How crystals that contain oxygen compare: elastic constant C44, Debye temperature and volume per atom

Below are calculated elastic constant C44, Debye temperature and volume per atom for 14 crystals that contain oxygen. The calculations used PET-OMat-S and ran in UPET. The mean atomic mass is bookkeeping. It follows from the formula of each crystal. Keep in mind that a calculated crystal is not always a real one. These results do not show whether each can be made, and some exist only on paper.

```
crystal      structure  C44 (GPa)  elastic Debye temperature (K)  volume per atom (Å³)  mean atomic mass (u)
Hg2Re2O7         Fd-3m      97.08                         403.25                  13.1                    81
Ba2TaRuO6       P4/mmm      80.94                         461.14                  13.8                    65
LiAgOs2O6          R32      88.02                         422.94                  11.0                    59
ZrHfO4           I-4m2      33.41                         389.84                  14.4                    56
AlGaIn2O6        P-6m2      97.08                         534.97                  11.6                    42
Sc2AlBiO6           R3      66.55                         490.60                  12.2                    42
Li2TaSbO6           R3     132.73                         609.36                  10.7                    41
ZrO2              I4/m      30.25                         402.40                  14.9                    41
SrYFe2O5        P4/mmm      45.12                         462.03                  12.9                    41
CrCoO3             R32     143.83                         718.33                   9.4                    32
TiGeO4           F-43m      29.41                         369.84                  23.1                    31
CdP2O6           P-31m      40.43                         611.48                  10.1                    30
LiCo2O4         spinel      69.11                         540.46                   9.3                    27
MgO        zinc blende      80.76                         634.01                  12.3                    20
```

The Debye temperature ranges from 369.84 K for TiGeO4 up to 718.33 K for CrCoO3. There is a clear trend. A higher Debye temperature tends to come with a smaller volume per atom. A few crystals may break it. Not every crystal fits. MgO has a higher Debye temperature than LiAgOs2O6, 634.01 K against 422.94 K. Yet its volume per atom is larger, 12.3 Å³ against 11.0 Å³.